The table covers 15 crystals that contain mercury. Its columns give the Debye temperature, maximum zone-centre phonon frequency without LO shift and mean nearest-neighbour distance, as calculated with PBEsol in VASP 6.6.1. The column for mean atomic mass is taken from the formula of each crystal. It is not a calculated result.

```json
[
  {"crystal": "Hg2Pt (P4/mmm)", "elastic Debye temperature (K)": 173.50, "max. phonon at Γ, no LO shift (cm⁻¹)": 168.0, "mean nearest-neighbour distance (Å)": 2.78, "mean atomic mass (u)": 198.75},
  {"crystal": "LaHg (CsCl type)", "elastic Debye temperature (K)": 143.42, "max. phonon at Γ, no LO shift (cm⁻¹)": 80.3, "mean nearest-neighbour distance (Å)": 3.33, "mean atomic mass (u)": 169.75},
  {"crystal": "HgPb3Te3Se (Amm2)", "elastic Debye temperature (K)": 149.37, "max. phonon at Γ, no LO shift (cm⁻¹)": 141.7, "mean nearest-neighbour distance (Å)": 2.90, "mean atomic mass (u)": 160.50},
  {"crystal": "HgCdTe2 (P3m1)", "elastic Debye temperature (K)": 143.95, "max. phonon at Γ, no LO shift (cm⁻¹)": 143.0, "mean nearest-neighbour distance (Å)": 2.82, "mean atomic mass (u)": 142.05},
  {"crystal": "Hg3TeSeS (Imm2)", "elastic Debye temperature (K)": 142.74, "max. phonon at Γ, no LO shift (cm⁻¹)": 219.3, "mean nearest-neighbour distance (Å)": 2.65, "mean atomic mass (u)": 140.07},
  {"crystal": "Hg4SeS3 (Pmm2)", "elastic Debye temperature (K)": 158.02, "max. phonon at Γ, no LO shift (cm⁻¹)": 269.2, "mean nearest-neighbour distance (Å)": 2.56, "mean atomic mass (u)": 122.19},
  {"crystal": "MgHgTe2 (P6_3mc)", "elastic Debye temperature (K)": 149.64, "max. phonon at Γ, no LO shift (cm⁻¹)": 261.8, "mean nearest-neighbour distance (Å)": 2.80, "mean atomic mass (u)": 120.02},
  {"crystal": "Zn2HgTe3 (P6_3mc)", "elastic Debye temperature (K)": 182.63, "max. phonon at Γ, no LO shift (cm⁻¹)": 195.2, "mean nearest-neighbour distance (Å)": 2.66, "mean atomic mass (u)": 119.02},
  {"crystal": "Zn3HgTe2Se2 (P3m1)", "elastic Debye temperature (K)": 198.32, "max. phonon at Γ, no LO shift (cm⁻¹)": 219.8, "mean nearest-neighbour distance (Å)": 2.54, "mean atomic mass (u)": 101.23},
  {"crystal": "Cu2HgSiTe3S (Cm)", "elastic Debye temperature (K)": 218.96, "max. phonon at Γ, no LO shift (cm⁻¹)": 438.8, "mean nearest-neighbour distance (Å)": 2.40, "mean atomic mass (u)": 96.33},
  {"crystal": "AlHgAsSe (R3m)", "elastic Debye temperature (K)": 228.53, "max. phonon at Γ, no LO shift (cm⁻¹)": 342.8, "mean nearest-neighbour distance (Å)": 2.46, "mean atomic mass (u)": 95.37},
  {"crystal": "CdHgS2 (P3m1)", "elastic Debye temperature (K)": 186.46, "max. phonon at Γ, no LO shift (cm⁻¹)": 291.0, "mean nearest-neighbour distance (Å)": 2.53, "mean atomic mass (u)": 94.28},
  {"crystal": "KHgS (C2/m)", "elastic Debye temperature (K)": 153.89, "max. phonon at Γ, no LO shift (cm⁻¹)": 217.9, "mean nearest-neighbour distance (Å)": 2.82, "mean atomic mass (u)": 90.58},
  {"crystal": "HgP2 (P4_32_12)", "elastic Debye temperature (K)": 264.38, "max. phonon at Γ, no LO shift (cm⁻¹)": 461.1, "mean nearest-neighbour distance (Å)": 2.28, "mean atomic mass (u)": 87.51},
  {"crystal": "ZnHgS2 (R3m)", "elastic Debye temperature (K)": 226.81, "max. phonon at Γ, no LO shift (cm⁻¹)": 324.0, "mean nearest-neighbour distance (Å)": 2.38, "mean atomic mass (u)": 82.52}
]
```

Crystals with a larger mean nearest-neighbour distance mostly have a lower Debye temperature. The tendency does not hold for KHgS and Hg3TeSeS. The mean nearest-neighbour distance of KHgS is larger: 2.82 Å against 2.65 Å. But its Debye temperature is higher: 153.89 K against 142.74 K. The lowest Debye temperature is found for Hg3TeSeS, with 142.74 K. The highest is found for HgP2, with 264.38 K.